For 13 crystals that contain sulfur, the following table gives the maximum zone-centre phonon frequency without LO shift, minimum direct gap, density and minimum optical phonon frequency as calculated with PBE in VASP.

```
crystal,"max. phonon at Γ, no LO shift (cm⁻¹)",minimum direct gap (eV),density (g/cm³),min. optical phonon at Γ (cm⁻¹)
BaCSNCl (P2_1/m),2077,4.22,3.2,55.4
CsS2O6 (R-3m),733,0.81,4.7,-490.8
KLi2PS4 (I-42m),519,2.47,2.0,83.0
TaAgS3 (R3c),441,1.05,6.2,42.2
Rb2K2Se3S3 (Cm),432,0.97,3.0,33.9
CaZn3S4 (Amm2),347,1.98,3.2,34.1
SnS2 (I-42d),338,1.92,3.3,64.9
PtSn3S8 (R-3m),325,1.10,4.7,67.0
GaCuSeS (Cc),315,0.35,4.9,69.1
Zn4TeSe2S (P3m1),294,0.38,5.0,36.2
Cd3Se2S (Imm2),253,0.62,5.1,42.8
Cd5TeSe2S2 (I-4m2),253,0.42,5.1,27.1
Cd2SeS (P-4m2),236,0.70,5.0,46.5
```

On the whole, crystals with a higher density have a smaller minimum direct gap, though not every pair follows this. Not all crystals follow this pattern. The density is higher for TaAgS3 (6.2 g/cm³) than for GaCuSeS (4.9 g/cm³), whereas the minimum direct gap of TaAgS3 (1.05 eV) is larger than that of GaCuSeS (0.35 eV). The density ranges from 2.0 g/cm³ for KLi2PS4 up to 6.2 g/cm³ for TaAgS3. The 3 crystals that contain cadmium have a mean density of 5.1 g/cm³. The others average 4.0 g/cm³. If you see a negative frequency in this phonon table, read it as an imaginary frequency. It means the structure cannot stay stable in this form.